Below are 9 crystals that contain zinc. For each, the effective hole mass and formation energy were calculated. The calculations used PBE+D3(BJ) in VASP.

| crystal | structure | hole mass (mₑ) | formation energy (eV/atom) |
|---|---|---|---|
| ZnSn3O4 | P-1 | 1.006 | −1.272 |
| ZrZnI6 | R3 | 0.654 | −1.063 |
| ZnSiN2 | P3m1 | 0.633 | −0.552 |
| ZnSiN2 | R3m | 0.572 | −0.567 |
| ZnSnS3 | P3m1 | 0.407 | −0.536 |
| ZnBe2CdSe4 | Cm | 0.368 | −0.637 |
| ZnSnS2 | Cm | 0.334 | −0.548 |
| MgZn2CdTe4 | P-4m2 | 0.235 | −0.463 |
| Zn2TeSe | P3m1 | 0.218 | −0.485 |

The effective hole mass ranges from 0.218 mₑ for Zn2TeSe to 1.006 mₑ for ZnSn3O4. Crystals with a higher formation energy mostly have a smaller effective hole mass. ZnSiN2 (P3m1) and ZnBe2CdSe4 break the tendency. With −0.552 eV/atom, the formation energy of ZnSiN2 (P3m1) is higher than the −0.637 eV/atom of ZnBe2CdSe4. Its effective hole mass, 0.633 mₑ, is larger than the 0.368 mₑ of ZnBe2CdSe4.